Table of band gap and effective hole mass for crystals of space group Cm

For 9 crystals of space group Cm I ran WC calculations in GPAW. The table shows the resulting band gap and effective hole mass. All geometries had been relaxed with PBE before I ran these calculations.

| crystal | band gap (eV) | hole mass (mₑ) |
|---|---|---|
| Sc3InO6 | 3.2 | 2.899 |
| LiZrTiBiO6 | 2.9 | 1.785 |
| KZrTiBiO6 | 3.0 | 0.969 |
| YGa2InN4 | 0.6 | 0.585 |
| Sc2AlGaN4 | 1.0 | 0.417 |
| AlB4SbAs4 | 0.6 | 0.240 |
| ZnCd4HgS6 | 0.7 | 0.221 |
| Al3GaB2As6 | 0.3 | 0.196 |
| Ga8SbP7 | 0.4 | 0.178 |

The effective hole mass ranges from 0.178 mₑ for Ga8SbP7 up to 2.899 mₑ for Sc3InO6. The band gap and the effective hole mass follow each other fairly well: a larger band gap mostly means a larger effective hole mass, with some exceptions. I'd point to ZnCd4HgS6 and YGa2InN4 as one exception. The band gap is 0.7 eV for ZnCd4HgS6 and 0.6 eV for YGa2InN4, while the effective hole mass is 0.221 mₑ for ZnCd4HgS6 and 0.585 mₑ for YGa2InN4, so the effective hole mass of ZnCd4HgS6 is smaller despite its larger band gap.

With WC, calculated band gaps usually come out below the measured values.